# Results for films with (110) faces that contain thorium: surface energy and mean nearest-neighbour distance

Using PBEsol in the unnamed code, we obtain the surface energy and mean nearest-neighbour distance of 11 films with (110) faces that contain thorium. The table below lists the results.

```json
[
  {"crystal": "Th(110)", "crystal structure": "fcc", "film": "8.8 Å", "surface energy (J/m²)": 1.4, "mean nearest-neighbour distance (Å)": 3.3537},
  {"crystal": "ThBaTe4(110)", "crystal structure": "C2/m", "film": "17.1 Å", "surface energy (J/m²)": 0.7, "mean nearest-neighbour distance (Å)": 3.0920},
  {"crystal": "Th3LaZn2(110)", "crystal structure": "Fmm2", "film": "9.7 Å", "surface energy (J/m²)": 1.2, "mean nearest-neighbour distance (Å)": 2.9561},
  {"crystal": "ThPdSn(110)", "crystal structure": "half-Heusler", "film": "14.2 Å", "surface energy (J/m²)": 1.5, "mean nearest-neighbour distance (Å)": 2.8243},
  {"crystal": "ThGe2(110)", "crystal structure": "I4_1/amd", "film": "7.1 Å", "surface energy (J/m²)": 1.0, "mean nearest-neighbour distance (Å)": 2.7139},
  {"crystal": "ThCl4(110)", "crystal structure": "I4_1/amd", "film": "11.9 Å", "surface energy (J/m²)": 0.3, "mean nearest-neighbour distance (Å)": 2.6738},
  {"crystal": "ThSi2(110)", "crystal structure": "I4_1/amd", "film": "7.2 Å", "surface energy (J/m²)": 1.1, "mean nearest-neighbour distance (Å)": 2.6062},
  {"crystal": "ThGa4Co(110)", "crystal structure": "Cmcm", "film": "4.0 Å", "surface energy (J/m²)": 1.4, "mean nearest-neighbour distance (Å)": 2.4208},
  {"crystal": "Th3B2C3(110)", "crystal structure": "P2/m", "film": "10.4 Å", "surface energy (J/m²)": 1.2, "mean nearest-neighbour distance (Å)": 2.0121},
  {"crystal": "ThGeO4(110)", "crystal structure": "I4_1/amd", "film": "12.8 Å", "surface energy (J/m²)": 1.1, "mean nearest-neighbour distance (Å)": 1.8592},
  {"crystal": "ThSiO4(110)", "crystal structure": "I4_1/amd", "film": "12.6 Å", "surface energy (J/m²)": 1.2, "mean nearest-neighbour distance (Å)": 1.7584}
]
```

In this table, the surface energy does not follow the mean nearest-neighbour distance in any clear way. With 2.7139 Å and 2.6738 Å, the mean nearest-neighbour distance of ThGe2(110) and ThCl4(110) is almost equal, while the surface energy is 1.0 J/m² for ThGe2(110) and 0.3 J/m² for ThCl4(110). Th(110) has the largest mean nearest-neighbour distance in the table, 3.3537 Å, and ThSiO4(110) has the smallest, 1.7584 Å.